A computational survey of Fermi velocity and density of states near the Fermi level in crystals that contain gold

For 6 crystals that contain gold, the Fermi velocity and density of states near the Fermi level given below were computed with GPAW at the PBEsol+D3 level. Structural relaxation preceded the present calculations and was carried out with PBEsol.

| crystal | mean Fermi velocity (×10⁵ m/s) | DOS within 0.2 eV of the Fermi level (states/eV per atom) |
|---|---|---|
| CuAuSn2 (P-3m1) | 11.585 | 0.317 |
| Ga2Au (antifluorite) | 11.260 | 0.304 |
| Cu3Au (Cu3Au type) | 8.527 | 0.291 |
| CuAuSb2 (P-3m1) | 8.374 | 0.419 |
| AgAuO2 (P-3m1) | 2.693 | 0.593 |
| CuAuO2 (P-3m1) | 2.186 | 0.916 |

Of all entries, CuAuO2 shows the highest density of states near the Fermi level, 0.916 states/eV per atom, whereas the density of states near the Fermi level of Cu3Au, 0.291 states/eV per atom, is the lowest. The density of states near the Fermi level generally runs counter to the Fermi velocity, being lower in crystals whose Fermi velocity is higher. This tendency is not without exceptions. Although CuAuSn2 has the higher Fermi velocity (11.585 ×10⁵ m/s against 8.527 ×10⁵ m/s for Cu3Au), its density of states near the Fermi level of 0.317 states/eV per atom is higher than that of Cu3Au, 0.291 states/eV per atom.